Below are 8 films that contain cadmium. The ionisation energy, electron affinity and minimum direct gap in the table come from RPBE calculations run in SIESTA 5.4.2. The crystal structures were relaxed with PBE beforehand, and these calculations use those geometries.

```
crystal               crystal structure    film  ionisation energy (eV)  electron affinity (eV)  minimum direct gap (eV)
Mg2ZnCdS4(11-20)                   P3m1  10.1 Å                    5.93                     3.2                    2.744
CdPbTe2(11-20)                     R-3m   9.0 Å                    4.62                     3.8                    1.299
Mg2Cd2TeSe3(11-20)                 P3m1  11.0 Å                    5.69                     3.7                    1.970
Cd5Se4S(11-20)                      R3m   6.5 Å                    5.62                     3.8                    1.779
Cd2HgSeS2(11-20)                   P3m1   4.3 Å                    5.57                     3.5                    2.067
Ba3Cd2As4(010)                     C2/m   4.7 Å                    2.28                     1.6                    0.670
MgCdSe2(10-10)                   P6_3mc   7.5 Å                    5.73                     4.1                    1.637
Mg3Cd3Te2SeS3(10-10)               P31m  13.0 Å                    5.78                     3.7                    2.040
```

The ionisation energy ranges from 2.28 eV for Ba3Cd2As4(010) up to 5.93 eV for Mg2ZnCdS4(11-20). There is a tendency for the minimum direct gap to be larger where the ionisation energy is higher. Compare MgCdSe2(10-10) with Cd2HgSeS2(11-20): at 5.73 eV against 5.57 eV, the ionisation energy of MgCdSe2(10-10) is higher, while its minimum direct gap of 1.637 eV is smaller than the 2.067 eV of Cd2HgSeS2(11-20). The 5 crystals that contain selenium have a mean ionisation energy of 5.68 eV, against 4.28 eV for the rest.